# Minimum optical phonon frequency, shear modulus and bulk modulus of crystals that contain silver: calculated values

The table below lists the minimum optical phonon frequency, shear modulus and bulk modulus of 15 crystals that contain silver, as they were calculated with PET-OMat-S in UPET 0.3.1.

```
crystal              min. optical phonon at Γ (cm⁻¹)  shear modulus (GPa)  bulk modulus (GPa)
GdCoAgB2 (I-4m2)                                 104                65.39                 145
Al4Ni2CuAg (P4/mmm)                               75                44.53                 133
CuAg (P3m1)                                       51                29.94                 108
Al2NiCu2Ag3 (Amm2)                                55                27.80                 117
NiCu4AgBi2 (Pm)                                   51                25.21                  91
CuAgAu2Sn2 (Immm)                                 43                23.10                  83
ZnAg2Au (Pmm2)                                    59                22.43                  99
Al5Ag (P2/m)                                      77                20.10                  81
AlAgTeSe (Cc)                                     28                16.64                  46
HfAg2WO6 (C2)                                     66                15.74                  59
Li2ZnAg4Pb (R-3m)                                 37                14.97                  58
NiAgAsI (R3m)                                     53                13.28                  56
Li4InAgGe2 (R-3m)                                 51                12.82                  43
Mg6AgSb (Amm2)                                    40                10.11                  36
ScAgTeS (P1)                                      19                 8.09                  39
```

Crystals with a higher bulk modulus tended to have a higher minimum optical phonon frequency as well. This did not hold for CuAg and HfAg2WO6. The bulk modulus of CuAg was higher (108 GPa against 59 GPa), while its minimum optical phonon frequency was lower (51 cm⁻¹ against 66 cm⁻¹).